I calculated the formation energy and maximum atomic spin moment of 11 crystals of space group Immm that contain silicon with PBE, running VASP 6.6.1, and set out the values in the table below.

| crystal | formation energy (eV/atom) | max. spin moment of an atom (μB) |
|---|---|---|
| Sc3Mn2Cu4Si6 | -0.41 | 2.9 |
| LuV4Fe2Si6 | -0.46 | 1.4 |
| Y9Fe10Si10 | -0.60 | 2.1 |
| Y5Fe4Si6 | -0.61 | 2.0 |
| ZrFeSi2 | -0.71 | 0.2 |
| Zr3MnNi2Si6 | -0.73 | 0.0 |
| LuCoSi2 | -0.73 | 0.0 |
| La3Ni4Si4 | -0.76 | 0.0 |
| Y3Ni4Si4 | -0.79 | 0.0 |
| Sc3Ni4Si4 | -0.85 | 0.0 |
| Sc5Ni4Si2P4 | -0.98 | 0.2 |

On the whole, crystals with a higher formation energy also have a larger maximum atomic spin moment, although the rule is not without exceptions. I note an exception in Zr3MnNi2Si6 and Sc5Ni4Si2P4. Although Zr3MnNi2Si6 has a higher formation energy (-0.73 eV/atom) than Sc5Ni4Si2P4 (-0.98 eV/atom), its maximum atomic spin moment of 0.0 μB is smaller than the 0.2 μB found for Sc5Ni4Si2P4. Among the crystals that contain nickel, of which there are 5, the formation energy averages -0.82 eV/atom, while among the rest it averages -0.59 eV/atom. Of the crystals in the table, Sc3Mn2Cu4Si6 has the highest formation energy, -0.41 eV/atom, and Sc5Ni4Si2P4 the lowest, -0.98 eV/atom.